### Films that contain tellurium: band gap and surface energy

We report calculated band gap and surface energy for 11 films that contain tellurium. Calculations used PBEsol in VASP 6.6.1.

```
crystal	crystal structure	film	band gap (eV)	surface energy (J/m²)
Cs2TeCl6(111)	Fm-3m	6.0 Å	2.731	0.062
Mg4TeS3(11-20)	P3m1	10.4 Å	2.292	0.431
ZnCdHgTe3(010)	Imm2	4.5 Å	1.561	0.214
ZnHgTeSe(11-20)	P3m1	6.5 Å	1.363	0.232
HgCdTe2(11-20)	R3m	9.2 Å	0.943	0.219
Ge3Te2S(010)	Cm	8.1 Å	0.717	0.310
YCuTe2(11-20)	P3m1	6.4 Å	0.622	0.600
SnPbTeSe(11-20)	R3m	6.6 Å	0.344	0.451
Sn2TeSe(11-20)	R-3m	6.5 Å	0.000	0.514
AgIrTe4(010)	P2_1/c	9.9 Å	0.000	0.492
MnTe(11-20)	NiAs type	6.2 Å	0.000	0.655
```

A larger band gap is mostly accompanied by a lower surface energy. Compared with HgCdTe2(11-20), Mg4TeS3(11-20) has a larger band gap (2.292 eV against 0.943 eV), while its surface energy is higher (0.431 J/m² against 0.219 J/m²). The surface energy of MnTe(11-20), 0.655 J/m², is the maximum of the set. The minimum, 0.062 J/m², belongs to Cs2TeCl6(111). The surface energy averages 0.222 J/m² over the 3 entries that contain mercury and 0.439 J/m² over all other entries.